## Crystals that contain caesium: calculated bulk modulus, band gap and Poisson's ratio

This table gathers calculated values of the bulk modulus, band gap and Poisson's ratio for 6 crystals that contain caesium. All of them come from r2SCAN calculations run in GPAW 26.7.0.

```
crystal	bulk modulus (GPa)	band gap (eV)	Poisson's ratio
CsRbCd2Br6 (Fm-3m)	29.2	1.4	0.30
CsLiS (P6_3/mmc)	25.5	2.7	0.22
CsKMgTe2 (P-4m2)	20.6	1.8	0.35
CsBr (CsCl type)	15.5	5.2	0.25
Cs2IBr (Heusler)	13.4	4.8	0.29
Cs3Sr (Cu3Au type)	2.9	0.0	0.32
```

For most pairs of crystals in the table, the one whose band gap is larger has the lower Poisson's ratio. A counterexample appears with CsKMgTe2 and CsRbCd2Br6: with 1.8 eV against 1.4 eV, CsKMgTe2 has the larger band gap, and still its Poisson's ratio is higher, at 0.35 compared with 0.30. Looking at the band gap column, CsBr stands at the top with 5.2 eV, whereas Cs3Sr, at 0.0 eV, has the smallest band gap of the table. The 3 crystals that contain bromine have a mean band gap of 3.8 eV, while the remaining crystals average 1.5 eV.